### Calculated mean nearest-neighbour distance and density for crystals that contain oxygen

We calculated mean nearest-neighbour distance and density for 9 crystals that contain oxygen. The runs used PET-OMat-S in UPET. Results are in the table. The mean atomic mass is not a calculated result. It follows from the formula.

```
crystal    structure  mean atomic mass (u)  mean nearest-neighbour distance (Å)  density (g/cm³)
TiSiO4        P2_1/c                    23                               1.8130            4.167
NbCrO4         I-4m2                    35                               2.0103            4.577
SiGeO4      P2_12_12                    27                               1.8214            5.248
BaTiO3        C222_1                    47                               2.0887            5.608
Cu2SeO         P-4m2                    56                               2.0935            6.001
NaLuO2          R-3m                    57                               2.3072            7.182
ZrHfSn2O8       P422                    53                               2.0522            7.643
LiAuO         I4/mmm                    73                               2.0250            8.812
ZrHf3O8        P-4m2                    63                               2.0647            9.222
```

In most cases, a higher mean atomic mass goes with a higher density. NbCrO4 and SiGeO4 go against this. NbCrO4 has the higher mean atomic mass (35 u against 27 u), yet its density is lower: 4.577 g/cm³ against 5.248 g/cm³. Density is mean atomic mass divided by volume per atom. NbCrO4 has the heavier atoms, but its volume per atom is 12.630 Å³, against 8.686 Å³ for SiGeO4. That makes NbCrO4 the less dense one. The density ranges from 4.167 g/cm³ for TiSiO4 to 9.222 g/cm³ for ZrHf3O8.